### Table of minimum optical phonon frequency and maximum zone-centre phonon frequency without LO shift for crystals that contain gallium

The minimum optical phonon frequency and maximum zone-centre phonon frequency without LO shift shown here for 13 crystals that contain gallium come from MACE-MPA-0+D3(BJ) calculations run in MACE.

```
crystal            min. optical phonon at Γ (cm⁻¹)  max. phonon at Γ, no LO shift (cm⁻¹)
AlGaBN3 (Cm)                                    48                               1079.40
ScGaO3 (Pmn2_1)                                -79                                745.17
GaInO3 (Cm)                                     31                                714.06
AlGa3In2N6 (Cm)                                 87                                704.53
AlGaIn2O6 (P-6m2)                               87                                704.36
Lu2GaInO6 (P-6m2)                              -54                                677.85
MgScGaO4 (R3m)                                 115                                634.36
GaBi3O6 (R3)                                    78                                564.04
Y2GaInN4 (R3m)                                  49                                540.60
YGaCO (P6_3mc)                                  68                                498.59
Al4Ga2As3P3 (Pm)                                68                                424.15
Ga2SbP (P-4m2)                                  72                                334.59
Al2GaInSb4 (Pmm2)                               44                                296.65
```

The minimum optical phonon frequency ranges from -79 cm⁻¹ for ScGaO3 up to 115 cm⁻¹ for MgScGaO4. Knowing the minimum optical phonon frequency of a crystal here doesn't tell you much about its maximum zone-centre phonon frequency without LO shift.

Imaginary phonon frequencies are written as negative values below. Their presence means this form of the structure isn't stable.